### Maximum zone-centre phonon frequency without LO shift and volume per atom of crystals of space group R3m

We calculated the maximum zone-centre phonon frequency without LO shift and volume per atom of 10 crystals of space group R3m with PET-OMat-S, using UPET. The results are given in the table. Unlike the other columns, the mean atomic mass comes from the formula, not from the calculations.

```
crystal      max. phonon at Γ, no LO shift (cm⁻¹)  volume per atom (Å³)  mean atomic mass (u)
Hg2BiCl                                       122                 38.79                   161
AlIn6As2P5                                    361                 26.45                    73
Al2InB2N5                                    1146                  9.73                    26
HfVMoC2                                       651                 12.10                    70
Li2Zn2AsP                                     378                 16.81                    42
YAuTe2                                        209                 37.69                   135
HfWSiC                                        643                 14.34                   101
MgSnAs2                                       304                 28.74                    73
Ga3InBSb5                                     516                 28.83                    94
Al2In3As3P2                                   410                 25.85                    69
```

Of all entries, Al2InB2N5 has the highest maximum zone-centre phonon frequency without LO shift (1146 cm⁻¹). Hg2BiCl has the lowest (122 cm⁻¹). The volume per atom tends to be smaller in crystals whose maximum zone-centre phonon frequency without LO shift is higher. Compare Ga3InBSb5 and AlIn6As2P5. The maximum zone-centre phonon frequency without LO shift is 516 cm⁻¹ for Ga3InBSb5 and 361 cm⁻¹ for AlIn6As2P5. The volume per atom of Ga3InBSb5, 28.83 Å³, is nevertheless larger than that of AlIn6As2P5, 26.45 Å³.